## Crystals that contain cadmium: band gaps

Below are band gaps of 16 crystals that contain cadmium. None of the values is measured. They were computed in GPAW with TASK. The structures were relaxed beforehand with r2SCAN. Mean atomic mass is derived from the formula. It is not an output of the calculations.

| crystal | structure | band gap (eV) | mean atomic mass (u) |
|---|---|---|---|
| HgCdTe2 | Pmc2_1 | 0.84 | 142.05 |
| CdTe | wurtzite | 1.96 | 120.00 |
| CdHg2Se2S | Imm2 | 0.65 | 117.27 |
| Cd4Te3Se | P-4m2 | 1.81 | 113.93 |
| Cd4Te3Se | P-43m | 1.80 | 113.93 |
| MnCdTe2 | Cm | 2.47 | 105.64 |
| Zn3CdTe4 | Pmm2 | 2.32 | 102.37 |
| CdSe | zinc blende | 1.93 | 95.69 |
| Cd3TeS2 | I-4m2 | 1.89 | 88.16 |
| Zn2CdTeSe2 | P3m1 | 1.13 | 88.12 |
| Cd2SeS | P3m1 | 2.19 | 83.96 |
| Zn3CdSe4 | Pmm2 | 2.48 | 78.05 |
| ZnCdSeS | Pmm2 | 2.43 | 72.21 |
| Mg3Zn2Cd5Se4S6 | P1 | 2.92 | 63.70 |
| Zn3CdS4 | Pmm2 | 3.30 | 54.60 |
| CdCu2SiS4 | I-4 | 2.35 | 49.48 |

- The band gap spans from 0.65 eV for CdHg2Se2S to 3.30 eV for Zn3CdS4.
- Sorting by band gap roughly reverses the order by mean atomic mass. The crystals with a larger band gap mostly show a lower mean atomic mass.
- CdTe goes against this trend. Its band gap is larger than that of Zn2CdTeSe2, 1.96 eV against 1.13 eV. Yet its mean atomic mass is higher, 120.00 u against 88.12 u.
- Along Zn3CdS4 3.30 eV, Zn3CdSe4 2.48 eV, Zn3CdTe4 2.32 eV, one element moves down a group. The band gap goes down without a break.

The results do not establish that every crystal can be made. Some exist only on paper.